This table covers 7 crystals that contain copper. Its columns give the density, mean nearest-neighbour distance and band gap. The numbers come from PBE0-1/3 calculations run in the unnamed code.

| crystal | density (g/cm³) | mean nearest-neighbour distance (Å) | band gap (eV) |
|---|---|---|---|
| Cu2SiS3 (Cmc2_1) | 3.9 | 2.170 | 3.90 |
| CuInS2 (I-42d) | 4.7 | 2.378 | 2.70 |
| In2Cu2SeS3 (C2) | 5.0 | 2.389 | 2.56 |
| InCuSeS (Cc) | 5.2 | 2.400 | 2.42 |
| ZnCu2GeSe4 (I-42m) | 5.5 | 2.402 | 2.22 |
| In2Cu2Se3S (C2) | 5.4 | 2.416 | 2.28 |
| InCuSe2 (I-42d) | 5.7 | 2.490 | 2.15 |

Ranking by band gap and ranking by density give opposite results. There is no exception. Which crystal has the largest band gap? The answer is Cu2SiS3, with 3.90 eV. The smallest band gap is found for InCuSe2, with 2.15 eV.